# Crystals that contain ruthenium, with calculated formation energy, volume per atom and density

Values of formation energy, volume per atom and density for 11 crystals that contain ruthenium. They were calculated in SevenNet 0.13.0 with SevenNet-0.

| crystal | structure | formation energy (eV/atom) | volume per atom (Å³) | density (g/cm³) |
|---|---|---|---|---|
| PtRu3 | Imm2 | 0.01 | 14.425 | 14.34 |
| PtRuRe2Si2 | Pmn2_1 | -0.27 | 14.129 | 14.20 |
| TaNb2Ru9 | P-3m1 | -0.15 | 14.915 | 11.84 |
| TaNbCo3Ru3 | P-4m2 | -0.13 | 13.604 | 11.50 |
| PdIrRu2Si2 | P-6m2 | -0.39 | 13.725 | 11.23 |
| Ni2Rh3Ru | C2/m | 0.08 | 13.177 | 11.07 |
| Mn6PtRuN2 | P4/mmm | -0.23 | 11.481 | 9.46 |
| Zn4CuRu | P6/mmm | -0.09 | 13.762 | 8.57 |
| La3Fe4Ru4B6 | Fmm2 | -0.42 | 13.201 | 8.21 |
| CoNiRu2Si4 | Cmmm | -0.48 | 12.036 | 7.45 |
| Al8Ni2Cu4IrRu | Immm | -0.54 | 13.100 | 6.98 |

For density, the top value is 14.34 g/cm³, for PtRu3. The bottom value is 6.98 g/cm³, for Al8Ni2Cu4IrRu. There is a tendency here. Crystals with a larger volume per atom usually have a higher density. An example that breaks the trend is Zn4CuRu, whose volume per atom of 13.762 Å³ is larger than the 13.604 Å³ of TaNbCo3Ru3, but whose density of 8.57 g/cm³ is lower than the 11.50 g/cm³ of TaNbCo3Ru3. For density: take the mean atomic mass in u, divide by the volume per atom in Å³, and multiply by 1.6605. The result is in g/cm³. Similar volume per atom does not mean similar density here. Ni2Rh3Ru and Al8Ni2Cu4IrRu have 13.177 Å³ and 13.100 Å³, but 11.07 g/cm³ and 6.98 g/cm³.